This table collects calculated formation energy, mean nearest-neighbour distance, density of states near the Fermi level and density for 8 crystals that contain tantalum. The calculations were carried out in VASP with r2SCAN.

```
crystal   structure  formation energy (eV/atom)  mean nearest-neighbour distance (Å)  DOS within 0.2 eV of the Fermi level (states/eV per atom)  density (g/cm³)
TaNb2P3          Cm                       −1.07                                 2.54                                                       0.17            7.990
ScTaInAs       Pmmn                       −0.37                                 2.64                                                       0.44            8.233
Ta3NbN4        P3m1                       −0.94                                 1.97                                                       0.19           11.019
Ta2VN3          P-6                       −1.27                                 2.05                                                       0.19           11.748
TaCrWN3        P3m1                       −0.69                                 2.12                                                       0.41           12.515
HfTaCu2       P-6m2                        0.31                                 2.79                                                       0.80           12.597
Ta4MoC5        R-3m                       −0.55                                 2.22                                                       0.35           13.278
Ta3Pt4       I4/mmm                       −0.73                                 2.72                                                       0.45           19.001
```

Broadly speaking, the formation energy and the density of states near the Fermi level rise together, though there are some exceptions. Ta4MoC5 goes against this. Its formation energy is higher than that of Ta3Pt4 (−0.55 eV/atom against −0.73 eV/atom), yet its density of states near the Fermi level is lower (0.35 states/eV per atom against 0.45 states/eV per atom).